### Maximum atomic spin moment and gap between filled and empty levels of hydrogen interstitials

The maximum atomic spin moment and gap between filled and empty levels in this table were calculated for 16 hydrogen interstitials with HSE06@PBE. The calculations were run in GPAW. All structures used here had first been relaxed with PBEsol.

```json
[
  {"crystal": "Si2CO6", "crystal structure": "C2", "defect": "H interstitial, cell of 37 atoms", "max. spin moment of an atom (μB)": 0.28, "gap between filled and empty levels (eV)": 3.606},
  {"crystal": "SiO2", "crystal structure": "Pna2_1", "defect": "H interstitial, cell of 25 atoms", "max. spin moment of an atom (μB)": 0.26, "gap between filled and empty levels (eV)": 5.380},
  {"crystal": "RbF", "crystal structure": "rock salt", "defect": "H interstitial, cell of 33 atoms", "max. spin moment of an atom (μB)": 0.26, "gap between filled and empty levels (eV)": 4.996},
  {"crystal": "Si2N2O", "crystal structure": "Cmc2_1", "defect": "H interstitial, cell of 41 atoms", "max. spin moment of an atom (μB)": 0.26, "gap between filled and empty levels (eV)": 4.673},
  {"crystal": "MgF2", "crystal structure": "P4_2/mnm", "defect": "H interstitial, cell of 25 atoms", "max. spin moment of an atom (μB)": 0.25, "gap between filled and empty levels (eV)": 4.025},
  {"crystal": "SiGeO4", "crystal structure": "Pc", "defect": "H interstitial, cell of 25 atoms", "max. spin moment of an atom (μB)": 0.23, "gap between filled and empty levels (eV)": 1.725},
  {"crystal": "Ba2BrClF2", "crystal structure": "P4mm", "defect": "H interstitial, cell of 25 atoms", "max. spin moment of an atom (μB)": 0.22, "gap between filled and empty levels (eV)": 2.954},
  {"crystal": "MgZnAl4O8", "crystal structure": "F-43m", "defect": "H interstitial, cell of 29 atoms", "max. spin moment of an atom (μB)": 0.21, "gap between filled and empty levels (eV)": 2.454},
  {"crystal": "ZnS", "crystal structure": "P4_2/mnm", "defect": "H interstitial, cell of 33 atoms", "max. spin moment of an atom (μB)": 0.21, "gap between filled and empty levels (eV)": 1.311},
  {"crystal": "C", "crystal structure": "P6_3/mmc", "defect": "H interstitial, cell of 49 atoms", "max. spin moment of an atom (μB)": 0.20, "gap between filled and empty levels (eV)": 2.128},
  {"crystal": "MgS", "crystal structure": "P6_3mc", "defect": "H interstitial, cell of 33 atoms", "max. spin moment of an atom (μB)": 0.20, "gap between filled and empty levels (eV)": 2.018},
  {"crystal": "GaAlN2", "crystal structure": "Pmc2_1", "defect": "H interstitial, cell of 33 atoms", "max. spin moment of an atom (μB)": 0.19, "gap between filled and empty levels (eV)": 1.958},
  {"crystal": "Li2S", "crystal structure": "antifluorite", "defect": "H interstitial, cell of 49 atoms", "max. spin moment of an atom (μB)": 0.19, "gap between filled and empty levels (eV)": 1.904},
  {"crystal": "ZnSe", "crystal structure": "wurtzite", "defect": "H interstitial, cell of 37 atoms", "max. spin moment of an atom (μB)": 0.15, "gap between filled and empty levels (eV)": 1.276},
  {"crystal": "BN", "crystal structure": "Cmc2_1", "defect": "H interstitial, +1.6% biaxial strain in the (11-20) plane, cell of 33 atoms", "max. spin moment of an atom (μB)": 0.15, "gap between filled and empty levels (eV)": 2.425},
  {"crystal": "Al2PbS4", "crystal structure": "Cccm", "defect": "H interstitial, cell of 29 atoms", "max. spin moment of an atom (μB)": 0.11, "gap between filled and empty levels (eV)": 0.735}
]
```

Of all entries, the H interstitial in Al2PbS4 has the smallest maximum atomic spin moment at 0.11 μB, and the H interstitial in Si2CO6 the largest at 0.28 μB. Where the gap between filled and empty levels is larger, the maximum atomic spin moment is mostly larger as well. The H interstitial in BN goes against this trend. Its gap between filled and empty levels is larger than that of the H interstitial in ZnS, 2.425 eV against 1.311 eV. Yet its maximum atomic spin moment is smaller, 0.15 μB against 0.21 μB. The tendency is broken again by the H interstitial in C and the H interstitial in SiGeO4. With 2.128 eV, the gap between filled and empty levels of the H interstitial in C is larger than the 1.725 eV of the H interstitial in SiGeO4, whereas its maximum atomic spin moment is smaller, at 0.20 μB compared with 0.23 μB.